Electron affinity, minimum direct gap and ionisation energy for a set of films with (010) faces

For 18 films with (010) faces, the table gives electron affinity, minimum direct gap and ionisation energy. The values come from PBE0@PBE calculations that I run in GPAW 26.7.0. The geometries are those relaxed with PBE, a separate step with another method.

| crystal | crystal structure | film | electron affinity (eV) | minimum direct gap (eV) | ionisation energy (eV) |
|---|---|---|---|---|---|
| Na2Bi2TeS3(010) | Cm | 8.3 Å | 2.69 | 3.078 | 5.6 |
| Na2Te(010) | Pnma | 9.6 Å | 2.09 | 3.023 | 5.1 |
| ZnCd2Te2S(010) | Cm | 8.8 Å | 3.40 | 3.052 | 6.5 |
| SrMgF4(010) | Cmc2_1 | 22.1 Å | 0.93 | 9.238 | 10.2 |
| TaNbO5(010) | Cm | 3.9 Å | 2.96 | 5.449 | 8.3 |
| Li2AgBr3(010) | C2/m | 12.0 Å | 2.70 | 4.761 | 7.4 |
| Mg2CdO3(010) | Immm | 4.5 Å | 2.79 | 3.849 | 6.6 |
| Mg2ZnO3(010) | Immm | 4.3 Å | 2.19 | 4.659 | 6.8 |
| SnSiO4(010) | Cmmm | 6.5 Å | 5.35 | 3.950 | 9.3 |
| Ca2ClF3(010) | – | 8 Å, Cl at the surface | 2.36 | 5.870 | 8.2 |
| ZrHfO4(010) | P2_1/c | 9.8 Å | 2.52 | 6.731 | 9.2 |
| Si2GeN4(010) | P2_1/m | 7.5 Å | 4.15 | 2.941 | 7.1 |
| AlGa2InP4(010) | Cm | 7.9 Å | 3.50 | 3.079 | 6.2 |
| Zn2CdSe3(010) | Imm2 | 18.7 Å | 4.02 | 2.693 | 6.7 |
| Ge2SnN4(010) | P2_1/m | 8.1 Å | 5.15 | 1.823 | 7.0 |
| LaYO3(010) | P2_1/m | 3.8 Å | 0.93 | 5.521 | 6.2 |
| HfO2(010) | P2_1/c | 7.8 Å | 1.26 | 4.134 | 5.4 |
| Ga5AsP4(010) | Cm | 7.9 Å | 3.44 | 2.838 | 6.0 |

Ge2SnN4(010) has the smallest minimum direct gap, 1.823 eV, and SrMgF4(010) the largest, 9.238 eV. On the whole, the electron affinity falls as the minimum direct gap rises: where the minimum direct gap is larger, the electron affinity tends to be smaller.

TaNbO5(010) and Na2Te(010) go against this: TaNbO5(010) has the larger minimum direct gap (5.449 eV against 3.023 eV), yet its electron affinity is larger, 2.96 eV against 2.09 eV. The crystals that contain magnesium (3 of them) have a mean minimum direct gap of 5.915 eV, the others one of 3.930 eV. TaNbO5(010) has an electron affinity of 2.96 eV and LaYO3(010) one of 0.93 eV, although their minimum direct gap is almost the same (5.449 eV and 5.521 eV).